Below are calculated electron affinity, maximum atomic spin moment and surface energy for 11 films that contain gadolinium. Method: PBEsol, program: VASP 6.6.1.

```
crystal         crystal structure    film  electron affinity (eV)  max. spin moment of an atom (μB)  surface energy (J/m²)
GdScO3(001)                  Pnma  10.9 Å                    2.72                               6.8                   1.39
LaGdO3(11-20)                P3m1   5.7 Å                    1.43                               6.8                   1.23
Gd2O3(11-20)                P-3m1   5.6 Å                    1.82                               6.8                   1.46
KGdO2(11-20)                 R-3m   5.2 Å                    1.62                               6.8                   1.22
RbGdSe2(11-20)               R-3m   4.2 Å                    3.19                               6.8                   0.45
RbGdS2(11-20)                R-3m   8.1 Å                    2.70                               6.8                   0.63
GdNbO4(101)                I4_1/a  14.2 Å                    2.48                               6.8                   1.05
GdCl3(0001)                P6_3/m   8.1 Å                    5.33                               6.8                   0.17
NaGdSeS(11-20)                R3m   6.1 Å                    3.57                               6.8                   0.89
Gd2SeO2(11-20)              P-3m1   7.7 Å                    2.71                               6.8                   1.04
GdY2N3(11-20)               P-3m1   3.4 Å                    1.87                               6.8                   1.66
```

There is a rough inverse trend. A higher surface energy usually comes with a smaller electron affinity. This does not hold for GdScO3(001) and GdNbO4(101), though: the surface energy of GdScO3(001) is higher (1.39 J/m² compared with 1.05 J/m²), yet its electron affinity is larger than that of GdNbO4(101) (2.72 eV compared with 2.48 eV). The electron affinity runs from 1.43 eV for LaGdO3(11-20) up to 5.33 eV for GdCl3(0001).